## Maximum shift of a host atom and outward shift of the neighbours for a set of point defects in crystals that contain phosphorus

The table lists maximum shift of a host atom and outward shift of the neighbours for 6 point defects in crystals that contain phosphorus, calculated with PBEsol in VASP.

| crystal | crystal structure | defect | max. shift of a host atom (Å) | mean outward shift of neighbours (Å) |
|---|---|---|---|---|
| Al2GaAs2P | P3m1 | Al-on-P antisite, cell of 24 atoms | 0.2 | 0.2 |
| In3SbP2 | P3m1 | Sb-on-P antisite (site 2 of 2), cell of 24 atoms | 0.2 | 0.2 |
| Ga8Sb2As3P3 | Pm | As-on-Ga antisite (site 2 of 8), cell of 32 atoms | 0.1 | 0.1 |
| GaIn2P3 | P3m1 | In-on-P antisite (next to 4 In), +0.5% biaxial strain in the (0001) plane, cell of 24 atoms | 0.3 | 0.2 |
| GaInP2 | P3m1 | Ga vacancy, cell of 35 atoms | 0.5 | -0.2 |
| In2AsP | P-4m2 | As-on-P antisite, cell of 32 atoms | 0.1 | 0.1 |

Of the crystals listed, 3 contain arsenic. Their mean maximum shift of a host atom is 0.1 Å, against 0.3 Å for the others. Within this set, outward shift of the neighbours does not follow maximum shift of a host atom in any clear way.